### Values of effective electron mass, density and effective hole mass for crystals of three elements

This table covers 8 crystals of three elements. For each crystal it gives effective electron mass, density and effective hole mass, as calculated with LDA in SIESTA 5.4.2.

| crystal | structure | electron mass (mₑ) | density (g/cm³) | hole mass (mₑ) |
|---|---|---|---|---|
| MgSn3O4 | Pmm2 | 0.393 | 5.5 | 0.6 |
| ZnSiN2 | P3m1 | 0.287 | 5.0 | 0.7 |
| LiBiO2 | P-6m2 | 1.709 | 6.6 | 0.2 |
| NaCuO | I4/mmm | 0.610 | 4.0 | 3.0 |
| ZnCdTe2 | P3m1 | 0.073 | 5.9 | 0.2 |
| Zn2CdS3 | P3m1 | 0.154 | 4.7 | 0.4 |
| Mg3CdO4 | Amm2 | 0.297 | 3.9 | 1.2 |
| Zn2TeS | R3m | 0.107 | 5.2 | 0.2 |

The table shows a tendency. As the density grows, the effective hole mass mostly falls. Compare MgSn3O4 with Zn2CdS3. The density of MgSn3O4 is higher: 5.5 g/cm³ against 4.7 g/cm³. The effective hole mass of MgSn3O4 is larger: 0.6 mₑ against 0.4 mₑ. At 6.6 g/cm³, LiBiO2 has the highest density in the table. At the other end stands Mg3CdO4, with 3.9 g/cm³.